Films that contain titanium: calculated net spin moment per atom and work function

Calculated values of net spin moment per atom and work function are reported here for 7 films that contain titanium. They were obtained with VASP 6.6.1 at the LDA level.

| crystal | crystal structure | film | net moment per atom (μB) | work function (eV) |
|---|---|---|---|---|
| Ti3Se2O4(001) | – | 9 Å, Se at the surface | 0.1 | 5.492 |
| TiClF(11-20) | P6_3/mmc | 6.1 Å | 0.1 | 4.171 |
| TiVO4(100) | Cmmm | 9.6 Å | 0.1 | 6.087 |
| TiFe2(10-10) | P6_3/mmc | 7.9 Å | 0.6 | 4.340 |
| TiBrCl(100) | P4/nmm | 8.8 Å | 0.7 | 4.511 |
| TiMnCo2(110) | Heusler | 4.0 Å | 0.8 | 4.570 |
| TiFe2Co3(110) | – | 12 Å, Ti at the surface | 1.4 | 4.501 |

TiMnCo2(110) (4.570 eV) and TiFe2Co3(110) (4.501 eV) differ little in work function. Their net spin moments per atom, 0.8 μB and 1.4 μB, are however clearly distinct. Within this set, the net spin moment per atom shows no systematic dependence on the work function.